Computed formation energy, band gap and minimum optical phonon frequency for a set of crystals that contain arsenic

We report the formation energy, band gap and minimum optical phonon frequency of 14 crystals that contain arsenic, calculated at the AM05 level with SIESTA.

```json
[
  {"crystal": "RbMg4As2P", "structure": "P4/mmm", "formation energy (eV/atom)": -0.6279, "band gap (eV)": 1.31, "min. optical phonon at Γ (cm⁻¹)": 34.32},
  {"crystal": "Li3LaAsP", "structure": "P3m1", "formation energy (eV/atom)": -1.0099, "band gap (eV)": 0.43, "min. optical phonon at Γ (cm⁻¹)": 105.13},
  {"crystal": "In4AsP3", "structure": "P-4m2", "formation energy (eV/atom)": -0.2140, "band gap (eV)": 0.38, "min. optical phonon at Γ (cm⁻¹)": 51.32},
  {"crystal": "GaTlAsP", "structure": "Pmm2", "formation energy (eV/atom)": -0.0630, "band gap (eV)": 0.00, "min. optical phonon at Γ (cm⁻¹)": 49.71},
  {"crystal": "LaFe2As2", "structure": "I4/mmm", "formation energy (eV/atom)": -0.6456, "band gap (eV)": 0.00, "min. optical phonon at Γ (cm⁻¹)": 127.36},
  {"crystal": "NbSiAs", "structure": "P4/nmm", "formation energy (eV/atom)": -0.6869, "band gap (eV)": 0.00, "min. optical phonon at Γ (cm⁻¹)": 108.78},
  {"crystal": "CoAsO3", "structure": "P4mm", "formation energy (eV/atom)": -0.7219, "band gap (eV)": 0.00, "min. optical phonon at Γ (cm⁻¹)": -264.81},
  {"crystal": "MoSiAs", "structure": "P4/nmm", "formation energy (eV/atom)": -0.3312, "band gap (eV)": 0.00, "min. optical phonon at Γ (cm⁻¹)": 130.16},
  {"crystal": "GaBSbAs", "structure": "P3m1", "formation energy (eV/atom)": 0.2151, "band gap (eV)": 0.00, "min. optical phonon at Γ (cm⁻¹)": 33.51},
  {"crystal": "GaIn4As4P", "structure": "I-4m2", "formation energy (eV/atom)": -0.2415, "band gap (eV)": 0.00, "min. optical phonon at Γ (cm⁻¹)": 44.87},
  {"crystal": "MgZr2As3Cl", "structure": "P4/mmm", "formation energy (eV/atom)": -0.9713, "band gap (eV)": 0.00, "min. optical phonon at Γ (cm⁻¹)": 44.37},
  {"crystal": "InBSbAs", "structure": "Pmm2", "formation energy (eV/atom)": 0.2850, "band gap (eV)": 0.00, "min. optical phonon at Γ (cm⁻¹)": 41.72},
  {"crystal": "Cd2AsF", "structure": "P-6m2", "formation energy (eV/atom)": -0.7742, "band gap (eV)": 0.00, "min. optical phonon at Γ (cm⁻¹)": -27.23},
  {"crystal": "MgSn2As2", "structure": "R-3m", "formation energy (eV/atom)": -0.2387, "band gap (eV)": 0.00, "min. optical phonon at Γ (cm⁻¹)": 68.34}
]
```

For the crystals listed, knowledge of the minimum optical phonon frequency gives little indication of the formation energy. GaIn4As4P and MgZr2As3Cl have nearly the same minimum optical phonon frequency (44.87 cm⁻¹ and 44.37 cm⁻¹) but clearly different values of the formation energy (−0.2415 eV/atom and −0.9713 eV/atom). With AM05, computed band gaps usually fall below those obtained experimentally. The phonon frequencies are tabulated with imaginary values shown as negative numbers. Any such value indicates instability of the structure in its present form.